I calculated the band gap, lattice parameter c and density for 7 crystals of space group R-3c that contain oxygen with LDA, using GPAW, and put the results in the table below.

```
crystal  band gap (eV)   c (Å)  density (g/cm³)
LaCoO3             0.0  12.725            7.740
Al2O3              6.3  12.930            4.026
AlBiO3             2.5  12.818            9.001
MgSiO3             3.8  14.242            3.300
MgGeO3             2.4  13.983            4.596
MgCO3              5.0  14.602            3.136
YCoO3              0.2  11.980            6.731
```

The density ranges from 3.136 g/cm³ for MgCO3 up to 9.001 g/cm³ for AlBiO3. Crystals with a larger lattice parameter c mostly have a lower density, though not in every case.

A case that breaks the pattern is AlBiO3. Its lattice parameter c is larger than that of YCoO3 (12.818 Å vs. 11.980 Å), and still its density is higher, 9.001 g/cm³ against 6.731 g/cm³ for YCoO3. For MgCO3 3.136 g/cm³, MgSiO3 3.300 g/cm³, MgGeO3 4.596 g/cm³, where only one element is replaced by the next one down its group, the density increases steadily. Taking the 3 crystals that contain magnesium as one group, their mean density is 3.677 g/cm³, while the other crystals average 6.874 g/cm³.

Band gaps calculated with LDA are usually smaller than measured ones.